Point defects in crystals that contain oxygen: maximum shift of a host atom, gap between filled and empty levels and outward shift of the neighbours

The table lists the maximum shift of a host atom, gap between filled and empty levels and outward shift of the neighbours of 8 point defects in crystals that contain oxygen, calculated with PBE in VASP.

| crystal | crystal structure | defect | max. shift of a host atom (Å) | gap between filled and empty levels (eV) | mean outward shift of neighbours (Å) |
|---|---|---|---|---|---|
| LiMg6GaO8 | P4/mmm | O vacancy (next to 6 Mg), cell of 31 atoms | 0.018 | 0.86 | 0.01 |
| Mg3ZnO4 | Pm-3m | Zn-on-Mg antisite, cell of 32 atoms | 0.031 | 2.01 | 0.03 |
| LaYAl2O6 | R32 | Y-on-La antisite, cell of 40 atoms | 0.105 | 4.66 | -0.10 |
| HfGeO4 | I4_1/a | Ge-on-Hf antisite, cell of 24 atoms | 0.183 | 1.77 | -0.03 |
| LiAg3O2 | Ibam | Li vacancy, cell of 23 atoms | 0.308 | 0.00 | 0.24 |
| ScAlO3 | C2/m | Al vacancy, cell of 29 atoms | 0.313 | 0.00 | 0.21 |
| La3NbO7 | Cmcm | Nb vacancy, cell of 43 atoms | 0.424 | 0.00 | 0.31 |
| SiO2 | P3_121 | Si vacancy, cell of 26 atoms | 0.463 | 0.27 | -0.10 |

On the whole, the gap between filled and empty levels falls as the outward shift of the neighbours rises. Compare the Zn-on-Mg antisite in Mg3ZnO4 with the Si vacancy in SiO2: the outward shift of the neighbours is 0.03 Å against -0.10 Å, so larger for the Zn-on-Mg antisite in Mg3ZnO4, while the gap between filled and empty levels of the Zn-on-Mg antisite in Mg3ZnO4 is larger, 2.01 eV against 0.27 eV.